Calculations with SevenNet-l3i5 in SevenNet 0.13.0 were carried out for 8 point defects in crystals that contain tellurium, and the resulting change in volume per atom and distance to the site's neighbours are collected in the table.

```
crystal      crystal structure                      defect  change in volume (%)  mean distance to neighbours (Å)
GaCd2AgTe4               I-42m  Al-doped, cell of 32 atoms                 -0.16                           2.6627
CdTe               zinc blende  Mo-doped, cell of 32 atoms                 -1.04                           2.7631
In3CuAs2Te2              P-4m2  Hg-doped, cell of 32 atoms                  2.48                           2.8540
Mg4TeSeS2                 Imma  Br-doped, cell of 32 atoms                  2.28                           2.9853
TeSO6                      R-3  Nb-doped, cell of 32 atoms                  2.17                           2.0050
ThBaTe4                   C2/m   I-doped, cell of 36 atoms                  0.85                           3.3092
Nb3Te                    Pm-3n                    6.25% Se                 -0.56                           2.9039
Cd2Hg2Te3Se                R3m  Al-doped, cell of 32 atoms                 -1.13                           2.6830
```

The largest change in volume per atom in the table is found for Hg-doped In3CuAs2Te2 (2.48 %), and the smallest change in volume per atom for Al-doped Cd2Hg2Te3Se (-1.13 %). When distance to the site's neighbours is compared with change in volume per atom, no clear pattern is found for these crystals. The 3 crystals that contain cadmium have a mean change in volume per atom of -0.78 %. For the remaining crystals it is 1.44 %.